**Values of outward shift of the neighbours and maximum gap near the Fermi level in point defects in crystals that contain magnesium**

For 8 point defects in crystals that contain magnesium, the outward shift of the neighbours and maximum gap near the Fermi level given below were calculated with PBEsol using VASP 6.6.1.

| crystal | crystal structure | defect | mean outward shift of neighbours (Å) | max. gap near the Fermi level (eV) |
|---|---|---|---|---|
| Mg5ZnCdSe7 | Imm2 | Mg vacancy (site 3 of 5), cell of 27 atoms | 0.050 | 0.727 |
| BaSrMgTeO6 | F-43m | Te vacancy, cell of 39 atoms | 0.035 | 2.152 |
| MgV2O6 | C2/m | Mg-on-V antisite, cell of 27 atoms | -0.003 | 0.995 |
| MgF2 | P4_2/mnm | F vacancy, −2.4% biaxial strain in the (001) plane, cell of 23 atoms | -0.008 | 4.801 |
| MgZn4CdO6 | P2/m | O vacancy (site 3 of 4), cell of 23 atoms | -0.055 | 0.314 |
| MgZnCd2O4 | R3m | Mg-on-Cd antisite (site 2 of 2), cell of 32 atoms | -0.178 | 0.408 |
| MgCd2SeS2 | Cm | Se vacancy, −2.4% biaxial strain in the (11-20) plane, cell of 23 atoms | -0.332 | 1.217 |
| MgZnSe2 | R3m | Se vacancy (next to 3 Mg and 1 Zn), cell of 27 atoms | -0.374 | 1.646 |

The F vacancy in MgF2 shows the largest maximum gap near the Fermi level in the table (4.801 eV), while the O vacancy in MgZn4CdO6 shows the smallest maximum gap near the Fermi level (0.314 eV). In these crystals, the outward shift of the neighbours and the maximum gap near the Fermi level do not appear to be related in any clear way. The mean maximum gap near the Fermi level is 0.666 eV for the 4 crystals that contain cadmium and 2.398 eV for all other crystals in the table.